### Summary of calculated volume per atom, density and formation energy in crystals of space group C222

Here we summarize MACE-MPA-0 calculations in MACE 0.3.16 of the volume per atom, density and formation energy for 12 crystals of space group C222. Only the mean atomic mass is not a calculated result. It is obtained from the chemical formula.

| crystal | volume per atom (Å³) | density (g/cm³) | formation energy (eV/atom) | mean atomic mass (u) |
|---|---|---|---|---|
| Ge2BiSb3Te8 | 32.6 | 6.32 | -0.06 | 124.3 |
| CuSn8Sb | 27.0 | 6.98 | 0.06 | 113.5 |
| InGe2Sb3Se8 | 26.3 | 5.67 | -0.20 | 89.8 |
| Hf2CoRu3Si4 | 15.2 | 9.09 | -0.73 | 83.1 |
| TiTa3Si8 | 14.4 | 7.82 | -0.49 | 67.9 |
| Al8NiCuIr2 | 15.2 | 6.60 | -0.53 | 60.2 |
| Nb3Al4Co3Cu2 | 14.4 | 6.62 | -0.07 | 57.5 |
| Al8Cu2PtRu | 15.4 | 5.73 | -0.43 | 53.3 |
| ZrHf2TiO8 | 13.8 | 6.25 | -3.53 | 52.0 |
| TiAl8Ag3 | 18.1 | 4.49 | 0.05 | 48.9 |
| Zr2HfTiO8 | 14.0 | 5.30 | -3.47 | 44.7 |
| ZrTi2O6 | 22.0 | 2.37 | -3.19 | 31.4 |

In this table, Hf2CoRu3Si4 has the highest density, at 9.09 g/cm³, and ZrTi2O6 the lowest, at 2.37 g/cm³. On the whole, a higher mean atomic mass goes with a higher density, but not in every case. Compare Ge2BiSb3Te8 and TiTa3Si8. The mean atomic mass is higher for Ge2BiSb3Te8 (124.3 u against 67.9 u), but the density of Ge2BiSb3Te8 is lower (6.32 g/cm³ against 7.82 g/cm³), contrary to the trend. For Ge2BiSb3Te8 the atoms are heavier than for TiTa3Si8, but the volume per atom is larger as well, 32.6 Å³ against 14.4 Å³. This extra room is what makes Ge2BiSb3Te8 the less dense crystal. InGe2Sb3Se8 and Nb3Al4Co3Cu2 also go against the tendency. The mean atomic mass of InGe2Sb3Se8 is higher (89.8 u against 57.5 u), but its density (5.67 g/cm³) is lower than that of Nb3Al4Co3Cu2 (6.62 g/cm³). Density is mean atomic mass over volume per atom, so heavier atoms can still give a lower density if they are spread out enough. That is the case for InGe2Sb3Se8, with 26.3 Å³ per atom against 14.4 Å³ for Nb3Al4Co3Cu2. The 3 crystals that contain zirconium have a mean density of 4.64 g/cm³, and the others one of 6.59 g/cm³.